**A table of density of states near the Fermi level and work function for films with (100) faces**

Calculations with PBE, carried out in SIESTA 5.4.2, give the density of states near the Fermi level and work function of the 16 films with (100) faces listed below.

```
crystal        crystal structure                     film  DOS within 0.2 eV of the Fermi level (states/eV per atom)  work function (eV)
PdPt(100)                   C2/m                   18.2 Å                                                        2.1                5.45
InAu3(100)                  Pmmn                    9.6 Å                                                        0.4                4.80
CoNi2Si6(100)             I4/mmm                    5.7 Å                                                        0.5                4.79
TiWO4(100)                  Cmmm                   13.4 Å                                                        0.5                4.68
Ir2SiGe(100)                P2_1                    9.7 Å                                                        0.4                4.55
VPt2(100)                   Immm                    9.6 Å                                                        1.0                4.47
CoNiSi4(100)              P4/nmm                    3.8 Å                                                        0.5                4.32
VWN2(100)                   Imm2                    7.1 Å                                                        0.5                4.19
TaWN2(100)                  Imm2                    7.3 Å                                                        0.5                4.16
TiAl3(100)                I4/mmm                    3.9 Å                                                        0.9                3.85
TiAl2(100)                  Cmmm                    3.9 Å                                                        0.8                3.83
Zn2Al5(100)                 C2/m                   14.1 Å                                                        0.4                3.76
Ga2SnPb(100)                   –  11 Å, Pb at the surface                                                        0.6                3.61
ZrTi5N6(100)                C2/m                   13.0 Å                                                        0.4                2.90
Sc2Ni2Sn(100)             P4/mbm                    7.1 Å                                                        0.7                2.81
SrLaBi(100)               I4/mmm                    7.3 Å                                                        1.1                1.93
```

Among these crystals, the largest work function belongs to PdPt(100) (5.45 eV) and the smallest work function to SrLaBi(100) (1.93 eV). Comparing work function with density of states near the Fermi level across the table reveals no clear pattern.